Point defects in crystals that contain lanthanum: defect formation energy and outward shift of the neighbours

For 10 point defects in crystals that contain lanthanum, the table gives the defect formation energy and outward shift of the neighbours. These are calculated values, obtained with SevenNet-0 in SevenNet.

```
crystal    crystal structure                                      defect  defect formation energy (eV)  mean outward shift of neighbours (Å)
LaTaSi2O8              I-4m2  Si vacancy (site 2 of 2), cell of 47 atoms                           8.8                                  -0.2
LaCuTeO               P4/nmm                Cu vacancy, cell of 31 atoms                          -0.2                                   0.0
LaIn3             Cu3Au type         In-on-La antisite, cell of 32 atoms                           2.6                                   0.0
La2BiTe             I4_1/amd         Bi-on-Te antisite, cell of 32 atoms                           1.1                                   0.0
La2ScAlO6                R-3                 O vacancy, cell of 29 atoms                           6.7                                   0.0
LaPtSb          half-Heusler                La vacancy, cell of 23 atoms                           4.1                                   0.0
LaAs               rock salt                La vacancy, cell of 31 atoms                           4.9                                   0.1
LaAlSi                I4_1md         La-on-Al antisite, cell of 30 atoms                           1.8                                   0.2
LaInO                 P4/nmm         In-on-La antisite, cell of 24 atoms                           3.7                                   0.2
LaAlO3                I4/mcm         La-on-Al antisite, cell of 40 atoms                           4.6                                   0.3
```

Knowing the outward shift of the neighbours of a crystal here tells you little about its defect formation energy, because the two do not track each other in any clear way. Of all entries, the Si vacancy in LaTaSi2O8 has the highest defect formation energy (8.8 eV) and the Cu vacancy in LaCuTeO has the lowest defect formation energy (-0.2 eV). The defects are neutral, and their energies are for atoms exchanged with the pure elements.